**Table of mean nearest-neighbour distances for crystals of space group P-3m1 that contain sulfur**

The table below covers 15 crystals of space group P-3m1 that contain sulfur. Its columns give the mean nearest-neighbour distances. None of these values was measured. They come from PBE calculations in GPAW 26.7.0. No calculation is behind the mean atomic mass. You can read it off the formula.

| crystal | mean nearest-neighbour distance (Å) | mean atomic mass (u) |
|---|---|---|
| Li3Bi2PS6 | 2.67 | 55.2 |
| Nb2BiSbS4 | 2.57 | 80.6 |
| Pb3SeS2 | 3.02 | 127.4 |
| Ba2ZrVS6 | 2.61 | 60.9 |
| Pb6SeS5 | 3.01 | 123.5 |
| Cd3Se2S | 2.81 | 87.9 |
| Bi2SO2 | 2.48 | 96.4 |
| TiFeS2 | 2.43 | 42.0 |
| Cd6SeS5 | 2.76 | 76.1 |
| Ba2ZrHfS6 | 2.73 | 73.7 |
| Au3Bi2PS6 | 2.71 | 102.7 |
| Zr2As2S | 2.65 | 72.9 |
| VCuS2 | 2.47 | 44.7 |
| Cs2BaZrS4 | 3.00 | 77.8 |
| Ti3CrFe4S8 | 2.43 | 42.2 |

Compare the mean atomic mass with the mean nearest-neighbour distance. On the whole, a higher mean atomic mass comes with a larger mean nearest-neighbour distance. Bi2SO2 and Ba2ZrHfS6 break the pattern. Bi2SO2 has the higher mean atomic mass, at 96.4 u against 73.7 u. Its mean nearest-neighbour distance, 2.48 Å, is smaller than the 2.73 Å of Ba2ZrHfS6.